## Worked example: formation energy and maximum atomic spin moment of crystals of four elements

The following table contains calculated values of formation energy and maximum atomic spin moment for 12 crystals of four elements. The calculations were carried out in VASP with PBE+U.

| crystal | formation energy (eV/atom) | max. spin moment of an atom (μB) |
|---|---|---|
| Rb2MnCu3F10 (P-1) | −2.38 | 4.59 |
| BaLuMn4O7 (Cc) | −2.53 | 4.51 |
| Mn3CrGeO7 (P6_3) | −2.07 | 4.50 |
| CsNa7Mn2O6 (C2/m) | −1.58 | 4.44 |
| SrFe2Si2O8 (P-3) | −2.72 | 4.27 |
| MnAg5BiO6 (P-31c) | −0.94 | 3.45 |
| RbNa2CrO3 (Pnma) | −1.74 | 2.98 |
| BaScV2O6 (P-1) | −2.97 | 1.85 |
| Ba2TaVO6 (I4/mmm) | −3.27 | 1.84 |
| CaLaVO4 (Aem2) | −3.26 | 1.84 |
| K2ZnNiF6 (P4/mmm) | −2.75 | 1.83 |
| K2NaNi2O4 (C2/c) | −1.32 | 1.73 |

The maximum atomic spin moment does not follow the formation energy in any clear way for the crystals listed here.

These results do not indicate whether each crystal can be made. Some of the crystals have so far been described only on paper.